The table lists 15 crystals of space group Immm that contain oxygen with their Debye temperature and Poisson's ratio. All values were calculated with PBEsol in the unnamed code.

| crystal | elastic Debye temperature (K) | Poisson's ratio |
|---|---|---|
| Hf3WO8 | 426.9 | 0.34 |
| Li2FeO2 | 608.1 | 0.27 |
| SiGe2SnO8 | 686.7 | 0.28 |
| Ti2SiGeO8 | 829.0 | 0.27 |
| TiIr2WO8 | 439.3 | 0.37 |
| Hf3TiO8 | 513.4 | 0.30 |
| Ru3WO8 | 515.5 | 0.35 |
| Y2TaAs3O | 295.5 | 0.33 |
| SrY2CoO5 | 464.3 | 0.31 |
| Mg2VO3 | 816.1 | 0.22 |
| Ir3WO8 | 419.2 | 0.36 |
| Ti2GeSnO8 | 665.8 | 0.29 |
| HfVSn2O8 | 531.5 | 0.31 |
| SrCd2O3 | 323.1 | 0.34 |
| Mg2NiO3 | 770.2 | 0.24 |

The table shows a trend. When the Debye temperature is higher, the Poisson's ratio is mostly lower. Compare TiIr2WO8 and Y2TaAs3O: Debye temperature 439.3 K and 295.5 K, Poisson's ratio 0.37 and 0.33. Here the crystal with the higher Debye temperature has the higher Poisson's ratio, against the trend.

Ru3WO8 and SrY2CoO5 also break the trend. The Debye temperature of Ru3WO8 is higher, at 515.5 K against 464.3 K. But the Poisson's ratio of Ru3WO8 is higher, at 0.35 against 0.31. TiIr2WO8 has the highest Poisson's ratio in the table, 0.37. Mg2VO3 has the lowest, 0.22. The mean Poisson's ratio is 0.35 for the 4 crystals that contain tungsten, and 0.29 for the rest.